## Density and longitudinal speed of sound for a set of crystals that contain selenium

The following table gathers calculated density and longitudinal speed of sound for 13 crystals that contain selenium. The calculations were performed in LAMMPS 22 Jul 2025 at the Stillinger-Weber level.

| crystal | structure | density (g/cm³) | longitudinal speed of sound (km/s) |
|---|---|---|---|
| Zn3Cd2SeS4 | Cm | 4.662 | 5.034 |
| Zn2SeS | P3m1 | 4.685 | 5.255 |
| Cd5SeS4 | Cm | 5.032 | 4.714 |
| ZnCd4Se4S | Cm | 5.512 | 4.324 |
| ZnCd3TeSe2S | Pm | 5.515 | 4.200 |
| Cd5Se4S | Imm2 | 5.578 | 4.213 |
| Zn6Te5Se | P3m1 | 5.606 | 4.007 |
| Zn3Cd8HgSe10S2 | P1 | 5.733 | 4.170 |
| Cd8Te6SeS | Cm | 5.777 | 3.624 |
| Zn3CdHgSe5 | Imm2 | 6.073 | 3.950 |
| Zn3CdHg2Se3S3 | Cm | 6.085 | 4.184 |
| ZnCdHgSe3 | Imm2 | 6.529 | 3.715 |
| Cd2Hg3Se2S3 | R3m | 6.859 | 3.743 |

The longitudinal speed of sound ranges from 3.624 km/s for Cd8Te6SeS to 5.255 km/s for Zn2SeS. On the whole, crystals with a higher density have a lower longitudinal speed of sound, though the tendency is not without exceptions. The tendency does not hold for Zn3CdHg2Se3S3 and Zn6Te5Se. Although the density of Zn3CdHg2Se3S3 is higher (6.085 g/cm³ as against 5.606 g/cm³), its longitudinal speed of sound of 4.184 km/s is higher than the 4.007 km/s of Zn6Te5Se. For the other crystals the mean longitudinal speed of sound is 4.421 km/s, while for the 5 that contain mercury it is 3.952 km/s.